The mean nearest-neighbour distance and density given here for 12 crystals that contain phosphorus are computed values. They come from SevenNet-0 calculations carried out with SevenNet 0.13.0. The mean atomic mass is not a calculated result. It follows directly from the chemical formula.

| crystal | structure | mean nearest-neighbour distance (Å) | mean atomic mass (u) | density (g/cm³) |
|---|---|---|---|---|
| Mn2P | P-62m | 2.3314 | 46.95 | 6.7 |
| Ni2PI | Cm | 2.3125 | 68.81 | 6.5 |
| CoNiP2 | P-3m1 | 2.2800 | 44.89 | 6.2 |
| Ga2SbP | P3m1 | 2.4527 | 73.05 | 4.9 |
| AlIn4Sb2P3 | Cm | 2.5686 | 82.27 | 4.8 |
| InBP2 | P-4m2 | 2.1558 | 46.89 | 4.4 |
| AlGa2PN2 | I-4m2 | 2.0421 | 37.57 | 4.4 |
| Na4CuAuP2 | C2/m | 2.6353 | 51.80 | 4.1 |
| Al7As6P | R3m | 2.4552 | 47.81 | 3.4 |
| Ca2LaSiP | P4mm | 2.8901 | 55.62 | 2.8 |
| NaInPCl | P-6m2 | 2.5096 | 51.06 | 2.6 |
| Na2PIO8 | P3 | 1.7640 | 27.65 | 1.6 |

- The mean nearest-neighbour distance of Ca2LaSiP is the largest in this set, at 2.8901 Å. At the other end, Na2PIO8 has a mean nearest-neighbour distance of 1.7640 Å.
- There is a tendency for mean atomic mass and mean nearest-neighbour distance to move in the same direction. Crystals with a higher mean atomic mass mostly show a larger mean nearest-neighbour distance.
- Compare Ni2PI with Al7As6P. The mean atomic mass is 68.81 u for Ni2PI and 47.81 u for Al7As6P. The mean nearest-neighbour distance, however, is 2.3125 Å for Ni2PI and 2.4552 Å for Al7As6P, so that of Ni2PI is smaller.